Here we look at 12 oxygen vacancies. For each one, the table gives the outward shift of the neighbours and maximum gap near the Fermi level, calculated with PBEsol using Quantum ESPRESSO 7.5.

| crystal | crystal structure | defect | mean outward shift of neighbours (Å) | max. gap near the Fermi level (eV) |
|---|---|---|---|---|
| MgV2O6 | C2/m | O vacancy (2-fold site), cell of 26 atoms | 0.32 | 1.908 |
| WO3 | P4/nmm | O vacancy (next to 2 W), −1% biaxial strain in the (001) plane, cell of 31 atoms | 0.13 | 1.113 |
| SrO | rock salt | O vacancy, cell of 31 atoms | 0.06 | 2.566 |
| LiTaO3 | R3c | O vacancy, cell of 39 atoms | 0.02 | 2.989 |
| ZrHf2TiO8 | Pm | O vacancy (next to 3 Hf and 1 Zr), cell of 23 atoms | 0.01 | 2.242 |
| Si2GeSnO8 | Cmm2 | O vacancy (next to 1 Ge and 2 Si), cell of 23 atoms | 0.01 | 2.124 |
| CdO | rock salt | O vacancy, cell of 31 atoms | −0.02 | 0.255 |
| HfTi2VO8 | Pm | O vacancy (site 6 of 8), cell of 23 atoms | −0.05 | 2.729 |
| MgZnO2 | R-3m | O vacancy, cell of 27 atoms | −0.07 | 2.469 |
| Zn2Al3GaO8 | R-3m | O vacancy (next to 3 Al and 1 Zn), cell of 27 atoms | −0.09 | 2.082 |
| MnO | R-3m | O vacancy, −3.6% biaxial strain in the (0001) plane, cell of 27 atoms | −0.14 | 0.431 |
| Si2CO6 | C2 | O vacancy (site 3 of 3), cell of 35 atoms | −0.31 | 5.427 |

Of all the crystals in the table, the O vacancy in Si2CO6 has the largest maximum gap near the Fermi level, 5.427 eV, and the O vacancy in CdO has the smallest, 0.255 eV. In this table, the outward shift of the neighbours and the maximum gap near the Fermi level are not related in any clear way.